This table collects calculated ionisation energy, electron affinity and mean nearest-neighbour distance for 9 films that contain tin. The method throughout is PBEsol, and the program is GPAW.

```
crystal            crystal structure                    film  ionisation energy (eV)  electron affinity (eV)  mean nearest-neighbour distance (Å)
Sn3N4(0001)                   P6_3/m                   5.2 Å                    5.68                   5.624                               2.0065
SnF2(001)                   P4_12_12                   8.2 Å                    5.80                   2.198                               2.0737
HfSnS3(010)                     Pnma                   3.7 Å                    6.27                   4.268                               2.4143
Ti3Sn3Te2S10(110)                  –  8 Å, Te at the surface                    5.58                   5.490                               2.4219
CdSnP2(11-20)                   P3m1                   4.1 Å                    5.57                   4.045                               2.4392
Ge2SnTe2Se(010)                   Cm                   6.3 Å                    4.67                   4.280                               2.6754
GeSnTeSe(11-20)                  R3m                   8.4 Å                    4.67                   4.107                               2.6793
ZnSnTe3(11-20)                   R3m                   8.4 Å                    4.55                   4.529                               2.7490
SnPb2Se3(11-20)                P-3m1                   4.3 Å                    4.63                   3.400                               2.7710
```

Of the crystals listed, HfSnS3(010) has the highest ionisation energy, at 6.27 eV, and ZnSnTe3(11-20) has the lowest ionisation energy, at 4.55 eV. Broadly, the mean nearest-neighbour distance moves against the ionisation energy: a higher ionisation energy mostly goes with a smaller mean nearest-neighbour distance.

Compare HfSnS3(010) with Sn3N4(0001): the ionisation energy of HfSnS3(010) is higher (6.27 eV against 5.68 eV), while its mean nearest-neighbour distance is larger (2.4143 Å against 2.0065 Å). This runs against the tendency. A mean ionisation energy of 4.66 eV is found for the 3 crystals that contain selenium, against 5.58 eV for all other crystals in the table.